The table below gives the density and elastic constant C33 of 8 crystals of space group P-6m2, calculated with SevenNet-0 in SevenNet 0.13.0.

```
crystal     density (g/cm³)  C33 (GPa)
Ru4SiGe               10.09      314.9
TaInO2                 9.00      236.3
TiPdRu2Si2             8.27      310.4
TaCdSe2                7.85      100.1
Al5CuIr                6.12      201.7
Zr4AlGaC2              5.76      185.0
Mn3Al3Co2              5.61      212.9
Y2BeP2S                3.10      159.1
```

There is a general tendency for a higher density to be accompanied by a higher elastic constant C33. One departure from the tendency involves TaCdSe2 and Mn3Al3Co2. Although TaCdSe2 has the higher density of the two, at 7.85 g/cm³ against 5.61 g/cm³, its elastic constant C33 of 100.1 GPa is lower than the 212.9 GPa of Mn3Al3Co2. Of the crystals listed, Ru4SiGe has the highest density (10.09 g/cm³) and Y2BeP2S the lowest density (3.10 g/cm³).